# Change in volume per atom and distance to the site's neighbours of point defects in crystals that contain fluorine

Calculations with MACE-MPA-0 in MACE provided the change in volume per atom and distance to the site's neighbours of the 19 point defects in crystals that contain fluorine in the table.

```
crystal     crystal structure                                                              defect  change in volume (%)  mean distance to neighbours (Å)
ScHF2                  P4/mmm                                                               25% O                 -3.68                            1.530
NaLi2F3                P2_1/m                                          Mg-doped, cell of 24 atoms                 -2.97                            2.060
Rb2KGaF6                Fm-3m                                          Na-doped, cell of 40 atoms                 -2.69                            2.458
LuYSe2F2                 R-3m                                          Hf-doped, cell of 24 atoms                 -2.30                            2.700
CaPbF4                   R-3m  Sb-doped, −1% biaxial strain in the (0001) plane, cell of 24 atoms                 -1.78                            2.386
PbF2                     R-3m                     12.5% Bi, −3% biaxial strain in the (111) plane                 -1.27                            2.399
CsCdF3       cubic perovskite                                          Al-doped, cell of 35 atoms                 -1.25                            1.877
Na3Ag2F5                 Immm                                                               10% O                 -1.21                            2.363
NaZr2CoF11               C2/m                                                             9.09% O                 -1.05                            1.967
NaHF2                    R-3m                                          Pt-doped, cell of 32 atoms                  0.64                            2.469
SrCa3F8                 Pm-3m                                                             12.5% O                  0.85                            2.687
Mg3Br4F2               I4/mmm                                           I-doped, cell of 36 atoms                  0.96                            2.901
HfNF             half-Heusler                                           Y-doped, cell of 48 atoms                  1.60                            2.343
MnCoF4                   Cmm2                                           S-doped, cell of 24 atoms                  2.20                            2.247
LiAgF2                  I-42d                                          Cd-doped, cell of 32 atoms                  3.46                            2.164
MgF2                 P4_2/mnm    S-doped, −1% biaxial strain in the (001) plane, cell of 24 atoms                  4.12                            2.422
AlF3                ReO3 type                                                            11.1% Zn                  4.74                            1.997
Na2LiF3                 P-3m1                                          Mn-doped, cell of 24 atoms                  5.29                            2.213
SrF2                 fluorite                                           S-doped, cell of 24 atoms                  6.04                            2.756
```

Within this table, the change in volume per atom cannot be inferred from the distance to the site's neighbours. The two show no clear trend.